For 8 crystals that contain silicon, the band gap, density and mean nearest-neighbour distance were calculated with MS2 using GPAW 26.7.0 and are given below.

```
crystal,band gap (eV),density (g/cm³),mean nearest-neighbour distance (Å)
Zr3Ru2WSi3 (Amm2),0.00,8.593,2.58
TaNb2PdSi4 (Pm),0.00,7.998,2.55
RuSi (CsCl type),0.00,8.633,2.53
Si5Ge3Sn4 (Cm),0.34,4.329,2.47
Si3Sn (P-4m2),0.61,3.619,2.43
W2Si (P-31m),0.00,12.547,2.43
SiGe7 (P-43m),0.60,4.963,2.43
Si5Sn (P3m1),0.37,3.228,2.38
```

For the 3 crystals that contain tin, the band gap averages 0.44 eV, compared with 0.12 eV for the rest. In most cases, the density is lower where the band gap is larger. The trend does not hold for Si3Sn and Si5Sn. Although the band gap of Si3Sn is larger (0.61 eV versus 0.37 eV), its density, 3.619 g/cm³, is higher than that of Si5Sn, 3.228 g/cm³.